## Comparison of elastic constant C44, band gap and elastic constant C11 across crystals of space group R3m

Listed below are 8 crystals of space group R3m with their elastic constant C44, band gap and elastic constant C11. All values were computed with r2SCAN+rVV10 using the unnamed code.

```
crystal    C44 (GPa)  band gap (eV)  C11 (GPa)
ZrTiSn2O6      32.76            2.3      243.7
AlGaSbAs       33.86            0.8      125.2
BN              6.67            4.6      933.7
GeTe           34.38            0.5      100.8
MoTeS          15.61            0.6      174.8
MoSeS          15.06            0.9      208.3
BP              5.17            1.0      413.4
Sb2Te2S        22.92            0.7       67.4
```

Where the band gap is larger, the elastic constant C11 is mostly higher too. Compare ZrTiSn2O6 and BP. The band gap is larger for ZrTiSn2O6 (2.3 eV) than for BP (1.0 eV), while the elastic constant C11 is lower for ZrTiSn2O6 (243.7 GPa) than for BP (413.4 GPa). Dividing the table by whether the crystals contain tellurium gives 3 crystals with a mean band gap of 0.6 eV and a remainder with a mean of 1.9 eV.